The table below lists the net spin moment per atom, density of states near the Fermi level, work function and surface energy of 9 films with (110) faces, as calculated with PBEsol in GPAW 26.7.0.

```
crystal,crystal structure,film,net moment per atom (μB),DOS within 0.2 eV of the Fermi level (states/eV per atom),work function (eV),surface energy (J/m²)
GaFe3(110),Fm-3m,6.0 Å,1.7,0.929,4.81,2.2
Fe2PdPt(110),Pmmm,8.7 Å,1.7,0.898,5.02,2.1
FeCoPd(110),I4mm,7.8 Å,1.7,1.091,4.80,2.2
CoSi2(110),P4/mmm,9.5 Å,0.0,0.480,4.77,1.4
FeNi3B2(110),Fmm2,3.6 Å,0.5,0.858,4.67,2.7
Fe3Co2Ni(110),P4/mmm,8.0 Å,2.1,0.723,4.92,2.4
TiTaCoRu(110),P4mm,8.6 Å,0.1,0.833,4.52,2.4
Nb2CrFe(110),P4/mmm,4.3 Å,0.4,1.274,4.41,2.6
Co2Pd(110),I4/mmm,3.7 Å,1.4,1.273,4.89,2.3
```

As a rule, though with some exceptions, the crystals with a larger net spin moment per atom are also those with a larger work function. One departure concerns FeCoPd(110) and Co2Pd(110). With a net spin moment per atom of 1.7 μB, FeCoPd(110) exceeds Co2Pd(110) (1.4 μB), while its work function, at 4.80 eV, is smaller than that of Co2Pd(110), at 4.89 eV. Separating out the 6 crystals that contain iron gives a mean net spin moment per atom of 1.4 μB for this group and 0.5 μB for the others.